### Selected crystals that contain manganese: calculated shear modulus and maximum atomic spin moment

Values of shear modulus and maximum atomic spin moment are given for 10 crystals that contain manganese. They were obtained from PBEsol calculations run in GPAW.

```
crystal        structure  shear modulus (GPa)  max. spin moment of an atom (μB)
MnGaCo2          Heusler                   94                               2.6
MnZn2             P4/mmm                   40                               2.7
MnTe              Cmc2_1                    9                               3.9
MnNi3         Cu3Au type                  108                               3.0
MnCo           CsCl type                  115                               2.6
MnGaNi2          Heusler                   43                               3.2
Cs4MnAs2Cl12        R-3m                   10                               4.2
MnZnSe2            P-3m1                   19                               4.1
KMnCuS2            I-4m2                   19                               3.9
MnF2            P4_2/mnm                   27                               4.5
```

Extremes of shear modulus: maximum 115 GPa (MnCo), minimum 9 GPa (MnTe). A larger maximum atomic spin moment mostly goes with a lower shear modulus in these crystals. Counter to this, MnF2 combines a larger maximum atomic spin moment than MnTe (4.5 μB against 3.9 μB) with a higher shear modulus (27 GPa against 9 GPa).